## Computed change in volume per atom, maximum gap near the Fermi level and distance to the site's neighbours of point defects in crystals that contain carbon

For 9 point defects in crystals that contain carbon, GFN1-xTB calculations in tblite 0.8.0 yield the change in volume per atom, maximum gap near the Fermi level and distance to the site's neighbours shown in the table.

| crystal | crystal structure | defect | change in volume (%) | max. gap near the Fermi level (eV) | mean distance to neighbours (Å) |
|---|---|---|---|---|---|
| GeC | zinc blende | 12.5% P | 10.0 | 0.94 | 2.320 |
| C | diamond | Sb-doped, +0.5% biaxial strain in the (111) plane, cell of 32 atoms | 6.7 | 2.62 | 1.932 |
| Si7SnC8 | Cm | Sb-doped, cell of 32 atoms | 1.4 | 1.81 | 2.128 |
| SiC | P6_3mc | In-doped, +1% biaxial strain in the (0001) plane, cell of 32 atoms | 1.4 | 1.96 | 2.188 |
| TiSi4C5 | R3m | Sb-doped, cell of 40 atoms | 0.9 | 0.90 | 2.113 |
| Si3SnC4 | P3m1 | Ga-doped, +1.5% biaxial strain in the (0001) plane, cell of 32 atoms | 0.0 | 2.00 | 2.047 |
| Si4SnC5 | R3m | 6.25% P | -0.8 | 1.59 | 1.892 |
| Si5SnC6 | Pm | P-doped, cell of 24 atoms | -1.4 | 1.61 | 1.874 |
| SiC7 | P-42m | B-doped, −1% biaxial strain in the (001) plane, cell of 32 atoms | -2.6 | 4.98 | 1.611 |

GeC with 12.5% P has the largest change in volume per atom in the table, at 10.0 %, and B-doped SiC7 the smallest, at -2.6 %. The distance to the site's neighbours and the change in volume per atom mostly increase together across the table.

The trend fails for Sb-doped TiSi4C5 against Sb-doped C: Sb-doped TiSi4C5 leads in distance to the site's neighbours (2.113 Å against 1.932 Å), but its change in volume per atom is smaller (0.9 % against 6.7 %). Splitting the table, the 4 crystals that contain tin give a mean change in volume per atom of -0.2 %, the remaining ones 3.3 %.